The table lists 8 silicon-doped crystals with their substitution energy and distance to the site's neighbours, calculated with MACE-MPA-0 in MACE.

| crystal | crystal structure | defect | substitution energy (eV) | mean distance to neighbours (Å) |
|---|---|---|---|---|
| Al2Cu | CdI2 type | Si-doped, cell of 27 atoms | 0.380 | 2.750 |
| YN | P6_3/mmc | Si-doped, cell of 48 atoms | 4.936 | 2.636 |
| GaPt | P2_13 | Si-doped, cell of 32 atoms | 0.299 | 2.575 |
| BaRh2As2 | I4/mmm | Si-doped, cell of 25 atoms | −0.135 | 2.382 |
| GaP | wurtzite | Si-doped, cell of 36 atoms | 1.200 | 2.365 |
| Ga4GeO8 | C2/m | Si-doped, cell of 26 atoms | −1.506 | 1.844 |
| AlGa2N3 | P3m1 | Si-doped, cell of 24 atoms | −0.936 | 1.796 |
| GaAlN2 | Cm | Si-doped, cell of 36 atoms | −1.206 | 1.789 |

Comparing any two crystals, the one with the larger distance to the site's neighbours usually has the higher substitution energy too. Si-doped GaPt and Si-doped GaP go against this tendency: Si-doped GaPt has the larger distance to the site's neighbours (2.575 Å against 2.365 Å), yet its substitution energy, 0.299 eV, is lower than that of Si-doped GaP, 1.200 eV. Si-doped Al2Cu has the largest distance to the site's neighbours in the table, 2.750 Å, and Si-doped GaAlN2 the smallest, 1.789 Å. Averaged over the 5 crystals that contain gallium, the distance to the site's neighbours is 2.074 Å. For the remaining crystals the mean is 2.589 Å. Each defect energy is for a neutral defect, with the pure elements as the source and sink of atoms.